# Table of Fermi velocity, volume per atom and lattice parameter c for crystals of space group R-3m that contain carbon

Calculations with r2SCAN, carried out in GPAW, gave the Fermi velocity, volume per atom and lattice parameter c of 7 crystals of space group R-3m that contain carbon shown in the table.

| crystal | mean Fermi velocity (×10⁵ m/s) | volume per atom (Å³) | c (Å) |
|---|---|---|---|
| TaVC2 | 4.997 | 10.1 | 14.8598 |
| Nb2GeC | 5.115 | 14.5 | 19.4554 |
| HfCrC2 | 3.710 | 10.7 | 14.9021 |
| Ti2CN | 6.176 | 9.8 | 14.8821 |
| ZrTaC2 | 7.684 | 12.0 | 15.9140 |
| VMoC2 | 5.255 | 9.7 | 14.8143 |
| HfWC2 | 6.399 | 11.3 | 15.5688 |

When the crystals were compared pairwise, the one with the larger volume per atom usually also had the larger lattice parameter c. Compared with Ti2CN, TaVC2 had a larger volume per atom (10.1 Å³ against 9.8 Å³) but a smaller lattice parameter c (14.8598 Å against 14.8821 Å), contrary to the trend. The volume per atom was largest for Nb2GeC (14.5 Å³) and smallest for VMoC2 (9.7 Å³).